For 8 crystals that contain zirconium, the volume per atom and density of states near the Fermi level shown below come from calculations with PBEsol, run in Quantum ESPRESSO 7.5.

| crystal | volume per atom (Å³) | DOS within 0.2 eV of the Fermi level (states/eV per atom) |
|---|---|---|
| ZrNi (Cmcm) | 16.141 | 0.69 |
| SrZrPt2Bi2 (R3m) | 25.171 | 0.14 |
| Zr2NO (R-3m) | 11.817 | 0.39 |
| ZrTiW3C5 (R3m) | 10.614 | 0.43 |
| ZrAu7Pt (Imm2) | 17.127 | 0.54 |
| ZrTi2MoSi4 (Pmmm) | 14.999 | 0.51 |
| Zr3Mo2N5 (R-3m) | 10.937 | 0.49 |
| ZrCu2P2 (P-3m1) | 14.988 | 0.14 |

No clear pattern links density of states near the Fermi level and volume per atom among these crystals.